### Poisson's ratio, density, Debye temperature and longitudinal speed of sound in a set of crystals that contain oxygen

We list 10 crystals that contain oxygen in the table below. Each row shows the Poisson's ratio, density, Debye temperature and longitudinal speed of sound of one crystal. These values were computed with SevenNet-0+D3(BJ) in SevenNet.

```
crystal           Poisson's ratio  density (g/cm³)  elastic Debye temperature (K)  longitudinal speed of sound (km/s)
LiTa2CuO6 (R-3)            0.3251              8.0                          449.8                               5.876
LuGaO3 (C2/m)              0.3236              7.5                          379.2                               5.224
CaHfTiPbO6 (Pm)            0.3132              7.1                          365.1                               4.972
GaInO3 (R-3)               0.3397              6.8                          455.1                               6.218
Zr2HfSiO8 (C2/m)           0.3117              6.2                          556.4                               7.229
AlInO3 (R3c)               0.2814              6.1                          575.0                               6.843
SnSiO4 (Pmmm)              0.2908              5.7                          671.3                               8.067
SiGe3N4O2 (P1)             0.1930              4.2                          524.3                               6.136
Li8Ge2SO7 (Pm)             0.2814              3.0                          528.0                               6.318
Ti2Si3SnO12 (P1)           0.1577              2.9                          312.1                               3.721
```

Where the Poisson's ratio is higher, the density is usually higher too. GaInO3 and LuGaO3 form an exception. GaInO3 has the higher Poisson's ratio of the two, with 0.3397 against 0.3236. Its density, however, is lower, with 6.8 g/cm³ against 7.5 g/cm³.